Elastic constant C12, linear thermal expansion coefficient at 300 K and longitudinal speed of sound computed for crystals that contain selenium

Listed below are the elastic constant C12, linear thermal expansion coefficient at 300 K and longitudinal speed of sound of 12 crystals that contain selenium, as calculated using PBEsol and the VASP 6.6.1 code.

| crystal | structure | C12 (GPa) | linear thermal expansion at 300 K (×10⁻⁶/K) | longitudinal speed of sound (km/s) |
|---|---|---|---|---|
| CsAu3Se2 | P-3m1 | 11.2 | 38 | 1.627 |
| ZnCdSe2 | R3m | 41.4 | 6 | 3.900 |
| LiBiSe2 | R-3m | 27.1 | 24 | 3.365 |
| KInSe2 | I4/mcm | 12.0 | 27 | 2.983 |
| NaBiSe2 | R-3m | 23.0 | 21 | 3.313 |
| AlAgSe2 | I-42d | 54.8 | 4 | 4.138 |
| MgCdSe2 | R3m | 40.3 | 5 | 3.944 |
| SnPbTeSe | R3m | 23.8 | 19 | 3.466 |
| TiSiSe | P4/nmm | 85.5 | 10 | 6.753 |
| Zn2TeSe | R3m | 38.6 | 8 | 4.039 |
| ZnCd2HgSe4 | P-4m2 | 33.1 | 4 | 3.540 |
| Al2Se3 | R-3c | 57.0 | 10 | 5.360 |

In general, a higher elastic constant C12 is accompanied by a higher longitudinal speed of sound. Not all crystals follow this pattern. The elastic constant C12 is higher for ZnCdSe2 (41.4 GPa) than for Zn2TeSe (38.6 GPa), whereas the longitudinal speed of sound of ZnCdSe2 (3.900 km/s) is lower than that of Zn2TeSe (4.039 km/s). The elastic constant C12 ranges from 11.2 GPa for CsAu3Se2 to 85.5 GPa for TiSiSe.